Computed with r2SCAN (unnamed code): Debye temperature and effective electron mass for 8 crystals that contain tantalum.

```
crystal,elastic Debye temperature (K),electron mass (mₑ)
TaAlPb2O6 (Fm-3m),461.2,0.28
KTaO3 (cubic perovskite),621.4,0.42
Na2TaNbO6 (P4/mmm),654.2,0.43
TaAgO3 (R-3c),426.6,0.47
Rb2KTa3O9 (P3m1),341.2,0.53
Li2TaNbO6 (R-3),631.0,0.65
LaTaO4 (P2/c),397.7,1.62
TaNbP2O10 (P4mm),540.7,1.65
```

I see no consistent link between the effective electron mass and the Debye temperature in these data. Similar effective electron mass does not mean similar Debye temperature: LaTaO4 and TaNbP2O10 have 1.62 mₑ and 1.65 mₑ, but 397.7 K and 540.7 K. The highest Debye temperature belongs to Na2TaNbO6 (654.2 K) and the lowest to Rb2KTa3O9 (341.2 K). Split the table: the 3 crystals that contain niobium average 608.6 K in Debye temperature, the others 449.6 K.